Table of bulk modulus and shear modulus for crystals of space group Pm that contain germanium

The bulk modulus and shear modulus of 9 crystals of space group Pm that contain germanium are listed below. They were computed with UPET, using PET-OMat-S.

| crystal | bulk modulus (GPa) | shear modulus (GPa) |
|---|---|---|
| SiGe3Sn6 | 42 | 26.2 |
| Pd4Ge2SnPb | 103 | 33.5 |
| Ti2PdPtGe4 | 116 | 34.8 |
| TiCoNi2Ge4 | 117 | 30.8 |
| NiPd2PtSi3Ge | 146 | 55.5 |
| Zr4Pd3PtGe4 | 150 | 71.7 |
| CoPt3SiGe3 | 152 | 58.6 |
| Zr4Pd3PtSi2Ge2 | 155 | 77.3 |
| Ir4Si3Ge | 198 | 78.7 |

The bulk modulus is highest for Ir4Si3Ge, with 198 GPa. It is lowest for SiGe3Sn6, with 42 GPa. The bulk modulus and the shear modulus tend to rise together. Where the bulk modulus is higher, the shear modulus is mostly higher too. Compare TiCoNi2Ge4 with Pd4Ge2SnPb. The bulk modulus is higher for TiCoNi2Ge4 (117 GPa) than for Pd4Ge2SnPb (103 GPa). Still, the shear modulus of TiCoNi2Ge4 is lower, at 30.8 GPa against 33.5 GPa.